## Calculated band gap and electron affinity of films that contain oxygen

For 9 films that contain oxygen, the band gap and electron affinity were calculated with WC. The calculations were performed with SIESTA 5.4.2, and the results are collected in the table.

| crystal | crystal structure | film | band gap (eV) | electron affinity (eV) |
|---|---|---|---|---|
| HfTiSeO3(001) | – | 7 Å, Se at the surface | 1.3 | 4.7 |
| CdO(110) | – | 9 Å, Cd at the surface | 0.6 | 5.2 |
| LaOF(11-20) | R-3m | 8.0 Å | 4.3 | 0.4 |
| LaNbO4(001) | I4_1/a | 11.5 Å | 3.7 | 3.0 |
| Zn3CdO4(10-10) | – | 11 Å, Cd at the surface | 0.6 | 4.7 |
| LiAlO2(001) | P4_12_12 | 4.7 Å | 3.4 | 2.6 |
| Ag2O(111) | Pn-3m | 10.9 Å | 0.4 | 4.7 |
| WPbO4(001) | I4_1/a | 8.9 Å | 3.0 | 3.9 |
| LaBO3(010) | – | 8 Å, O at the surface | 3.8 | 2.4 |

Where the electron affinity is larger, the band gap is mostly smaller. An exception to this trend is CdO(110): its electron affinity is larger than that of Ag2O(111) (5.2 eV vs 4.7 eV), yet its band gap is larger (0.6 eV vs 0.4 eV).